## Calculated density, band gap and volume per atom of crystals of space group P-4m2

Below are the density, band gap and volume per atom of 10 crystals of space group P-4m2. All values were calculated with PBE in CP2K 2026.2.

| crystal | density (g/cm³) | band gap (eV) | volume per atom (Å³) |
|---|---|---|---|
| ZrSnTe4 | 6.04 | 0.00 | 33.01 |
| SiGe3 | 4.44 | 0.16 | 23.00 |
| Zr2TaNbO8 | 7.25 | 0.00 | 11.15 |
| NaTiCuN2 | 3.78 | 1.13 | 14.26 |
| GeSnO4 | 6.23 | 0.48 | 11.35 |
| In2PN | 5.41 | 0.00 | 21.07 |
| Cd2TeS | 5.09 | 0.40 | 31.36 |
| InBSb2 | 5.70 | 0.00 | 26.88 |
| Hf2SiGeS2 | 8.45 | 0.00 | 17.09 |
| Al3GaSb2P2 | 3.76 | 0.80 | 25.19 |

Where the density was higher, the band gap was usually smaller. GeSnO4 and In2PN went against this. GeSnO4 had the higher density, 6.23 g/cm³ against 5.41 g/cm³, but its band gap, 0.48 eV, was larger than the 0.00 eV of In2PN.